## Table of transverse speed of sound, volume per atom, bulk modulus and Young's modulus for crystals that contain strontium

Calculations with PET-OMAD-S, performed in UPET, yield the transverse speed of sound, volume per atom, bulk modulus and Young's modulus of the 10 crystals that contain strontium listed below.

| crystal | transverse speed of sound (km/s) | volume per atom (Å³) | bulk modulus (GPa) | Young's modulus (GPa) |
|---|---|---|---|---|
| SrCa2 (C2/c) | 1.901 | 44.0 | 15.40 | 20 |
| SrCa5 (C2/m) | 2.060 | 42.2 | 16.52 | 21 |
| Sr5Br8Cl2 (P4/n) | 1.825 | 29.8 | 28.69 | 37 |
| Sr3Ca3Au2Hg2 (Amm2) | 1.448 | 30.3 | 31.94 | 36 |
| SrMg2Si2 (P-3m1) | 2.237 | 25.5 | 39.12 | 34 |
| BaSrBrN (P2/m) | 2.065 | 26.4 | 41.61 | 55 |
| SrSn3Te4 (Pm-3m) | 1.871 | 32.5 | 41.68 | 55 |
| Sr5CaBi2N2 (I4/mmm) | 2.718 | 26.8 | 48.87 | 98 |
| SrHf5 (P2/m) | 1.418 | 23.9 | 63.64 | 61 |
| SrCaZnN2 (Cmcm) | 2.958 | 17.1 | 75.47 | 96 |

- Crystals with a higher bulk modulus tend to have a higher Young's modulus as well.
- The tendency does not hold for SrMg2Si2 and Sr5Br8Cl2. With a bulk modulus of 39.12 GPa, SrMg2Si2 exceeds Sr5Br8Cl2 (28.69 GPa), but the Young's modulus of SrMg2Si2, 34 GPa, is lower than that of Sr5Br8Cl2, 37 GPa.
- A mean Young's modulus of 83 GPa is found for the 3 crystals that contain nitrogen, and one of 38 GPa for the rest.
- The Young's modulus ranges from 20 GPa for SrCa2 to 98 GPa for Sr5CaBi2N2.